**Fermi velocity and maximum atomic spin moment of crystals that contain nickel**

The table below lists Fermi velocity and maximum atomic spin moment for 11 crystals that contain nickel. All values are calculated, using PBEsol in GPAW.

```
crystal            mean Fermi velocity (×10⁵ m/s)  max. spin moment of an atom (μB)
GaNi2Ru (Heusler)                           1.517                               0.6
Co2NiSn (F-43m)                             1.758                               1.5
CoNi2Cu (P2/m)                              2.378                               1.6
Co2NiPt (C2/m)                              3.023                               1.8
CoNiPt2 (Cm)                                2.852                               1.9
FeCoNi2 (Heusler)                           1.933                               2.7
FeNiPtIr (P2/m)                             3.402                               2.8
FeNiPdPt (P2/m)                             2.968                               2.9
MnGaNi2 (I4/mmm)                            4.342                               3.1
MnNiAsBr (P3m1)                             2.779                               3.3
MnInNiPd (F-43m)                            5.648                               3.6
```

GaNi2Ru has the smallest maximum atomic spin moment here, 0.6 μB. At the other end is MnInNiPd, with 3.6 μB. If you sort by Fermi velocity, the maximum atomic spin moment mostly rises along with it. A higher Fermi velocity tends to mean a larger maximum atomic spin moment. It doesn't hold for every pair. Co2NiPt has a Fermi velocity of 3.023 ×10⁵ m/s and MnNiAsBr one of 2.779 ×10⁵ m/s. Still, the maximum atomic spin moment of Co2NiPt (1.8 μB) is smaller than that of MnNiAsBr (3.3 μB). I split the table. The 3 crystals that contain manganese average 3.3 μB in maximum atomic spin moment. The remaining ones average 2.0 μB.